Calculated maximum gap near the Fermi level and distance to the site's neighbours of point defects in crystals that contain chlorine

For 11 point defects in crystals that contain chlorine we tabulate the maximum gap near the Fermi level and distance to the site's neighbours. These are computed results, obtained with PBEsol using Quantum ESPRESSO.

```json
[
  {"crystal": "LaTeCl", "crystal structure": "Pnma", "defect": "25% Br", "max. gap near the Fermi level (eV)": 0.8, "mean distance to neighbours (Å)": 3.5199},
  {"crystal": "Mg2AsCl", "crystal structure": "P3m1", "defect": "Te-doped, −1.2% biaxial strain in the (0001) plane, cell of 36 atoms", "max. gap near the Fermi level (eV)": 1.1, "mean distance to neighbours (Å)": 2.6727},
  {"crystal": "Rb2PdCl6", "crystal structure": "Fm-3m", "defect": "K-doped, cell of 36 atoms", "max. gap near the Fermi level (eV)": 1.1, "mean distance to neighbours (Å)": 3.4470},
  {"crystal": "ZrNCl", "crystal structure": "–", "defect": "Br-doped, sheet, cell of 24 atoms", "max. gap near the Fermi level (eV)": 1.8, "mean distance to neighbours (Å)": 2.7413},
  {"crystal": "Cs2LiInCl6", "crystal structure": "Fm-3m", "defect": "8.33% O", "max. gap near the Fermi level (eV)": 2.4, "mean distance to neighbours (Å)": 2.0296},
  {"crystal": "K6BrCl5", "crystal structure": "C2/m", "defect": "20% S", "max. gap near the Fermi level (eV)": 3.5, "mean distance to neighbours (Å)": 3.1938},
  {"crystal": "CdCl2", "crystal structure": "–", "defect": "Br-doped, sheet, cell of 36 atoms", "max. gap near the Fermi level (eV)": 3.9, "mean distance to neighbours (Å)": 2.7500},
  {"crystal": "MgZn3Cl8", "crystal structure": "P1", "defect": "Br-doped, cell of 24 atoms", "max. gap near the Fermi level (eV)": 4.0, "mean distance to neighbours (Å)": 2.3981},
  {"crystal": "NaCl", "crystal structure": "rock salt", "defect": "Br-doped, cell of 54 atoms", "max. gap near the Fermi level (eV)": 4.8, "mean distance to neighbours (Å)": 2.8824},
  {"crystal": "LiCl", "crystal structure": "R-3m", "defect": "12.5% S, +1% biaxial strain in the (111) plane", "max. gap near the Fermi level (eV)": 4.9, "mean distance to neighbours (Å)": 2.5462},
  {"crystal": "BaSrCl4", "crystal structure": "P4/mmm", "defect": "25% Cs", "max. gap near the Fermi level (eV)": 5.0, "mean distance to neighbours (Å)": 3.3220}
]
```

We find no clear pattern linking the distance to the site's neighbours to the maximum gap near the Fermi level in this set.